# Volume per atom, formation energy and density across crystals of three elements

Below are volume per atom, formation energy and density of 14 crystals of three elements. The values come from LDA calculations run in CP2K. The mass column is derived from the formula alone.

| crystal | structure | mean atomic mass (u) | volume per atom (Å³) | formation energy (eV/atom) | density (g/cm³) |
|---|---|---|---|---|---|
| In3As2P | P3m1 | 87.5 | 26.72 | -0.206 | 5.4 |
| Sn4Se5S3 | Cm | 80.5 | 23.53 | -0.380 | 5.7 |
| Ga2SeS | P-6m2 | 62.6 | 22.17 | -0.657 | 4.7 |
| Cd3Se2S | P-3m1 | 87.9 | 21.09 | -0.490 | 6.9 |
| Cd2SeS | R-3m | 84.0 | 20.69 | -0.514 | 6.7 |
| SiSn2C | P-4m2 | 69.4 | 20.19 | 0.714 | 5.7 |
| Ge4PbS5 | I4/mmm | 65.8 | 19.99 | -0.357 | 5.5 |
| Si5SnC2 | Cm | 35.4 | 14.67 | 0.233 | 4.0 |
| Al8CoNi3 | C2/m | 37.6 | 14.27 | -0.417 | 4.4 |
| Ga4AsN3 | Cm | 49.5 | 13.62 | -0.388 | 6.0 |
| TiNiSi2 | Pmmn | 40.7 | 12.66 | -0.541 | 5.3 |
| BSbN2 | P-62m | 40.1 | 11.81 | 0.241 | 5.6 |
| MgCdO2 | P4/nmm | 42.2 | 11.25 | -1.931 | 6.2 |
| Mg3GeO4 | Cm | 26.2 | 10.51 | -2.318 | 4.1 |

As a rule, the mean atomic mass is higher in crystals whose volume per atom is larger. An exception: Si5SnC2 has a larger volume per atom than MgCdO2 (14.67 Å³, 11.25 Å³), while its mean atomic mass of 35.4 u is lower than the 42.2 u of MgCdO2.

At the top of the volume per atom range is In3As2P with 26.72 Å³. At the bottom is Mg3GeO4 with 10.51 Å³. For the 5 crystals that contain sulfur, the mean volume per atom comes to 21.49 Å³. The other crystals give 15.08 Å³.